## Computed band gaps in a set of crystals of space group Imm2

Listed here are 10 crystals of space group Imm2 together with their band gaps. The values were computed with PBE+D3 in CP2K. Structural relaxation had been carried out earlier with PBE, not with the method of these calculations. Mean atomic masses follow from the formulas alone and are not part of the computed results.

```
crystal      band gap (eV)  mean atomic mass (u)
Si3Ge3N8             2.054                  29.6
Al6GaAs6P            1.443                  50.9
Al2B3PN4             0.978                  17.3
Al6GaSbAs6           0.960                  57.4
Al6GaAs6N            0.953                  49.7
Mg2ZnCdO4            0.624                  36.3
Al2Ga2InSb5          0.188                  91.7
Sr6SiGeO2            0.185                  65.8
Ga5Sb4As             0.000                  91.1
GaIn4As3P2           0.000                  81.6
```

Although Al2B3PN4 and Al6GaSbAs6 are close in band gap, at 0.978 eV and 0.960 eV, their mean atomic mass is 17.3 u and 57.4 u respectively. In general, the mean atomic mass is lower where the band gap is larger.

One departure from this concerns Al6GaAs6P and Mg2ZnCdO4. Although the band gap of Al6GaAs6P is larger, at 1.443 eV against 0.624 eV, its mean atomic mass is higher, at 50.9 u against 36.3 u. A mean band gap of 1.328 eV is found for the 3 crystals that contain nitrogen, and one of 0.486 eV for the others. These results say nothing about whether every crystal listed can be synthesised. Several exist only on paper.